Crystals that contain oxygen and their computed elastic constant C13, shear modulus and Debye temperature

The table below lists 13 crystals that contain oxygen together with their elastic constant C13, shear modulus and Debye temperature, all of which were calculated with SevenNet-0+D3(BJ) in SevenNet.

| crystal | C13 (GPa) | shear modulus (GPa) | elastic Debye temperature (K) |
|---|---|---|---|
| Y4HfSi3O14 (R-3m) | 169 | 101.33 | 625.1 |
| Mg2SiGeO6 (R3) | 80 | 99.87 | 752.8 |
| HfSi2SnO8 (I-4m2) | 143 | 95.20 | 592.1 |
| KLaSn2O6 (P4/mmm) | 89 | 75.32 | 482.2 |
| NaHf2BiO6 (P4/mmm) | 105 | 71.32 | 407.7 |
| Sc2AsPO8 (I-4m2) | 111 | 67.29 | 610.1 |
| LaGa2BiO6 (R3) | 78 | 65.02 | 412.4 |
| Li8GeO6 (R-3) | 63 | 62.57 | 742.5 |
| LaY2ScO6 (R3) | 96 | 51.98 | 431.7 |
| LaNdO3 (P3m1) | 84 | 35.23 | 300.6 |
| Rb2BaMgP2O8 (P-3m1) | 26 | 34.94 | 387.8 |
| Cs2CdTe2O6 (R-3m) | 24 | 16.31 | 212.0 |
| Cs2CdS2O6 (R-3m) | 14 | 8.22 | 171.9 |

Of all the crystals in the table, Y4HfSi3O14 has the highest shear modulus, at 101.33 GPa, whereas Cs2CdS2O6 has the lowest shear modulus, at 8.22 GPa. The table suggests that the Debye temperature follows the shear modulus in the same direction, so that a higher shear modulus generally goes along with a higher Debye temperature. KLaSn2O6 and Li8GeO6 run against this tendency. KLaSn2O6 has the higher shear modulus (75.32 GPa against 62.57 GPa), while its Debye temperature of 482.2 K is lower than the 742.5 K of Li8GeO6.